# Results for point defects in crystals that contain platinum: maximum shift of a host atom, gap between filled and empty levels and outward shift of the neighbours

Calculated maximum shift of a host atom, gap between filled and empty levels and outward shift of the neighbours are given for 10 point defects in crystals that contain platinum. The calculations used r2SCAN and were run in the unnamed plane-wave code.

| crystal | crystal structure | defect | max. shift of a host atom (Å) | gap between filled and empty levels (eV) | mean outward shift of neighbours (Å) |
|---|---|---|---|---|---|
| Cs2PtCl6 | Fm-3m | Pt vacancy, cell of 35 atoms | 1.1 | 1.367 | -0.05 |
| Pt2TeSe3 | – | Pt-on-Te antisite, sheet, cell of 24 atoms | 0.5 | 0.618 | -0.25 |
| Ca2PtO4 | Pbam | Pt-on-Ca antisite, cell of 28 atoms | 0.3 | 1.049 | 0.00 |
| Na2PtC2 | P-3m1 | C vacancy, cell of 29 atoms | 0.3 | 0.372 | -0.28 |
| PtSn3SeS7 | R3m | Pt-on-Sn antisite, cell of 24 atoms | 0.2 | 0.979 | -0.17 |
| YPtSb | half-Heusler | Pt vacancy, cell of 47 atoms | 0.2 | 0.375 | -0.07 |
| K2PtCl4 | P4/mmm | K vacancy, cell of 27 atoms | 0.2 | 0.000 | 0.06 |
| TiPtSi | Pnma | Ti vacancy, cell of 23 atoms | 0.1 | 0.000 | -0.02 |
| CdPtF6 | R-3 | Cd vacancy, cell of 31 atoms | 0.1 | 0.000 | 0.09 |
| Hf2InPt2Sb | I-42d | In vacancy, cell of 23 atoms | 0.1 | 0.000 | -0.01 |

There is a tendency for the maximum shift of a host atom to be larger in crystals whose gap between filled and empty levels is larger, with some exceptions. The tendency does not hold for the Pt-on-Sn antisite in PtSn3SeS7 compared with the C vacancy in Na2PtC2. With a larger gap between filled and empty levels (0.979 eV, against 0.372 eV for the C vacancy in Na2PtC2), the Pt-on-Sn antisite in PtSn3SeS7 has a smaller maximum shift of a host atom, 0.2 Å against 0.3 Å.